### Results for crystals of space group Fm-3m: effective hole mass, minimum direct gap, density and mean nearest-neighbour distance

This table covers 14 crystals of space group Fm-3m. The effective hole mass, minimum direct gap, density and mean nearest-neighbour distance shown for each were computed with r2SCAN, and the runs were done in GPAW 26.7.0.

| crystal | hole mass (mₑ) | minimum direct gap (eV) | density (g/cm³) | mean nearest-neighbour distance (Å) |
|---|---|---|---|---|
| K3BiCl6 | 1.64 | 4.44 | 2.5 | 2.97 |
| Cs2NiF6 | 4.19 | 2.62 | 4.1 | 2.10 |
| K2NaAsCl6 | 2.28 | 3.57 | 2.4 | 2.73 |
| Rb2TeBr6 | 1.56 | 2.42 | 4.0 | 2.96 |
| TaSn2BiO6 | 0.33 | 0.88 | 7.8 | 2.21 |
| CsTlBr3 | 0.53 | 1.21 | 4.8 | 3.07 |
| Na2TeBr6 | 1.42 | 2.35 | 3.6 | 2.93 |
| ZrTiSn2O6 | 0.39 | 2.13 | 6.0 | 2.15 |
| ScTaSn2O6 | 0.41 | 2.21 | 7.0 | 2.16 |
| K2TeBr6 | 1.48 | 2.38 | 3.7 | 2.95 |
| Cs2TeBr6 | 1.72 | 2.48 | 4.3 | 2.98 |
| Ba2ZnTeO6 | 1.26 | 1.60 | 6.9 | 2.14 |
| Cs2AgBiBr6 | 0.39 | 2.68 | 4.8 | 3.06 |
| Li3Bi | 0.24 | 1.56 | 5.0 | 2.91 |

In this table, Cs2NiF6 has the largest effective hole mass, at 4.19 mₑ, and Li3Bi the smallest, at 0.24 mₑ. The effective hole mass and the density tend to move in opposite directions, so a larger effective hole mass usually comes with a lower density. One exception is Cs2TeBr6, with an effective hole mass of 1.72 mₑ and a density of 4.3 g/cm³, compared with Na2TeBr6, with an effective hole mass of 1.42 mₑ and a density of 3.6 g/cm³. Its effective hole mass is larger, but its density is higher. Along Na2TeBr6 1.42 mₑ, K2TeBr6 1.48 mₑ, Rb2TeBr6 1.56 mₑ, Cs2TeBr6 1.72 mₑ, where one element moves down its group and the rest stays the same, the effective hole mass goes up at every step. These calculations do not settle whether each crystal can be made. A few of them have so far been described only on paper.